**Computed mean nearest-neighbour distance, degree of spin polarisation near the Fermi level, maximum atomic spin moment and density for crystals of three elements**

The table below lists the mean nearest-neighbour distance, degree of spin polarisation near the Fermi level, maximum atomic spin moment and density of 6 crystals of three elements, calculated with r2SCAN in the unnamed plane-wave code.

<table>
<tr><th>crystal</th><th>structure</th><th>mean nearest-neighbour distance (Å)</th><th>degree of spin polarisation (%)</th><th>max. spin moment of an atom (μB)</th><th>density (g/cm³)</th></tr>
<tr><td>Th2CoAu3</td><td>P-6m2</td><td>2.8605</td><td>26</td><td>1.82</td><td>13.902</td></tr>
<tr><td>Fe2Co3Au3</td><td>P4mm</td><td>2.5259</td><td>62</td><td>3.24</td><td>13.193</td></tr>
<tr><td>Al3FeCo4</td><td>Im-3m</td><td>2.4473</td><td>79</td><td>2.85</td><td>6.853</td></tr>
<tr><td>MnCu2N2</td><td>P-3m1</td><td>2.0364</td><td>44</td><td>2.57</td><td>7.239</td></tr>
<tr><td>HfCoF6</td><td>Fm-3m</td><td>2.0013</td><td>100</td><td>2.63</td><td>4.512</td></tr>
<tr><td>Al2CoB6</td><td>R-3m</td><td>1.9301</td><td>35</td><td>1.91</td><td>3.979</td></tr>
</table>

As a general tendency, rather than a rule, the crystals with a higher density are also those with a larger mean nearest-neighbour distance. The tendency does not hold for MnCu2N2 and Al3FeCo4. The density is 7.239 g/cm³ for MnCu2N2 and 6.853 g/cm³ for Al3FeCo4, but the mean nearest-neighbour distance of MnCu2N2, 2.0364 Å, is smaller than the 2.4473 Å of Al3FeCo4. The mean nearest-neighbour distance ranges from 1.9301 Å for Al2CoB6 to 2.8605 Å for Th2CoAu3.